For this table we took 7 crystals that contain hafnium and ran PET-OMat-S calculations in UPET 0.3.1 to get their formation energy, volume per atom and Young's modulus. Mean atomic mass was taken straight from the formula rather than from the calculations.

```
crystal,formation energy (eV/atom),volume per atom (Å³),mean atomic mass (u),Young's modulus (GPa)
HfTaN (Pm),-1.13,14.33,124,286.4
HfTa2C3 (C2/m),-0.80,11.60,96,466.7
Zr3Hf5Si8 (C2),-0.86,17.35,87,220.1
Hf3N4 (Fd-3m),-1.72,13.29,84,210.6
Zr7HfS4 (Cm),-1.07,20.25,79,128.4
ZrHf3Ti2N6 (C2/m),-1.78,11.14,67,356.8
HfVCN (R3m),-1.04,10.55,64,366.9
```

When we lined up Young's modulus against volume per atom, the crystals with a higher Young's modulus mostly had a smaller volume per atom, though not in every case. Take HfTaN and Hf3N4. HfTaN had a higher Young's modulus (286.4 GPa vs. 210.6 GPa) but a larger volume per atom (14.33 Å³ vs. 13.29 Å³), which went against the trend.